Given: the distance to the site's neighbours and density of states near the Fermi level of 10 point defects in crystals that contain sulfur, as calculated with PBEsol in Quantum ESPRESSO.

| crystal | crystal structure | defect | mean distance to neighbours (Å) | DOS within 0.4 eV of the Fermi level (states/eV per atom) |
|---|---|---|---|---|
| NiS | NiAs type | 16.7% Cu | 2.44 | 0.673 |
| NbSeS | – | 14.3% P, sheet | 2.46 | 0.658 |
| BaNiS2 | P4/nmm | 12.5% Fe | 2.28 | 0.526 |
| NbMoS4 | – | 16.7% Al, sheet | 2.52 | 0.463 |
| ScNbCS | R3m | 25% B | 2.28 | 0.398 |
| TaInS2 | P-6m2 | O-doped, cell of 36 atoms | 2.09 | 0.354 |
| Cu2SeS | P3m1 | 11.1% Sb | 2.53 | 0.334 |
| Nb2CS2 | – | 25% N, sheet | 2.26 | 0.260 |
| LiScTaS4 | P2/m | 12.5% Cl | 2.90 | 0.255 |
| TiS2 | – | 14.3% Al, sheet | 2.41 | 0.157 |

No clear link between density of states near the Fermi level and distance to the site's neighbours appears in these data. The distance to the site's neighbours ranges from 2.09 Å for O-doped TaInS2 to 2.90 Å for LiScTaS4 with 12.5% Cl.